The minimum direct gap and electron affinity given below for 8 sheets that contain hafnium were obtained from HSE06@PBE calculations performed with GPAW 26.7.0. The crystal structures had previously been relaxed with PBE+D3(BJ).

| crystal | form | minimum direct gap (eV) | electron affinity (eV) |
|---|---|---|---|
| HfSnSe4 | 2 layers | 1.707 | 4.963 |
| Zr3HfS8 | 2 layers | 1.995 | 4.925 |
| HfS2 | 4 layers | 2.882 | 4.856 |
| Zr2HfSe6 | 2 layers | 1.334 | 4.785 |
| Hf4Se5S3 | 2 layers | 1.405 | 4.716 |
| Hf3Se5S | 2 layers | 1.508 | 4.715 |
| HfS3 | single layer | 2.079 | 4.435 |
| HfPtSe4 | single layer | 1.465 | 4.322 |

No clear relation between the electron affinity and the minimum direct gap is apparent in this table.